## Computed effective electron mass and effective hole mass for a set of crystals of space group Pmc2_1

Below we give the effective electron mass and effective hole mass for 7 crystals of space group Pmc2_1, as calculated with r2SCAN in GPAW 26.7.0. We obtain the mean atomic mass from the chemical formula, not from the calculations.

```
crystal   electron mass (mₑ)  hole mass (mₑ)  mean atomic mass (u)
GaAlSb2                 0.24            0.16                 85.06
TaSbO5                  0.49            1.89                 54.67
ZnHgS2                  0.12            0.32                 82.52
Bi2SeSI2                0.37            1.57                130.47
SrCaC2O6                1.01            3.98                 24.77
MgZn3O4                 0.26            0.88                 35.56
TiSiC2                  0.97            0.54                 24.99
```

A larger effective electron mass mostly goes with a larger effective hole mass in this set. One exception is TiSiC2: its effective electron mass is larger than that of Bi2SeSI2 (0.97 mₑ against 0.37 mₑ), yet its effective hole mass is smaller (0.54 mₑ against 1.57 mₑ). SrCaC2O6 has the largest effective electron mass in the table (1.01 mₑ), and ZnHgS2 has the smallest effective electron mass (0.12 mₑ).